### Calculated Debye temperature, density and shear modulus for crystals of two elements

I ran PBEsol calculations in VASP on 19 crystals of two elements to get their Debye temperature, density and shear modulus. The table gives the results.

\begin{tabular}{lrrr}
\hline
crystal & elastic Debye temperature (K) & density (g/cm³) & shear modulus (GPa) \\
\hline
LaP (rock salt) & 327.3 & 5.29 & 46 \\
Al3Ir (P-6m2) & 293.7 & 7.48 & 35 \\
CoAs (Pnma) & 455.7 & 8.63 & 89 \\
PdSi (CsCl type) & 273.8 & 8.10 & 31 \\
Ir3Ge (I4/mcm) & 352.7 & 19.04 & 124 \\
Mg2Sb (I4/mmm) & 229.4 & 4.07 & 16 \\
SnF2 (fluorite) & 270.9 & 5.35 & 22 \\
Ca3Sb2 (P-3m1) & 219.6 & 3.78 & 17 \\
OsP4 (P2\_1/c) & 548.3 & 6.81 & 116 \\
CaSi2 (P4\_332) & 352.6 & 2.53 & 21 \\
ScPt2 (cubic Laves) & 331.6 & 14.12 & 93 \\
NiO (R-3m) & 536.0 & 7.09 & 77 \\
CsAu (CsCl type) & 104.3 & 7.58 & 8 \\
ZnPd3 (Cmmm) & 316.7 & 11.25 & 59 \\
WAs2 (I4/mcm) & 352.7 & 11.17 & 82 \\
CaSi2 (P4\_132) & 337.1 & 2.53 & 19 \\
YO (rock salt) & 519.5 & 6.47 & 90 \\
VRu3 (Cu3Au type) & 519.8 & 11.08 & 152 \\
Pd3Ir (Cu3Au type) & 352.0 & 14.80 & 97 \\
\hline
\end{tabular}

The density hardly differs between WAs2 (11.17 g/cm³) and VRu3 (11.08 g/cm³), while the shear modulus does, 82 GPa against 152 GPa. As a rule, a higher density goes with a higher shear modulus in this table.

ZnPd3 does not fit this: its density is higher than that of OsP4 (11.25 g/cm³ against 6.81 g/cm³), yet its shear modulus is lower (59 GPa against 116 GPa). Another case that does not fit is CsAu compared with LaP. The density of CsAu is higher (7.58 g/cm³ for CsAu, 5.29 g/cm³ for LaP), while its shear modulus is lower (8 GPa for CsAu, 46 GPa for LaP). I get a mean density of 13.77 g/cm³ for the 3 crystals that contain iridium and 7.24 g/cm³ for the remaining ones.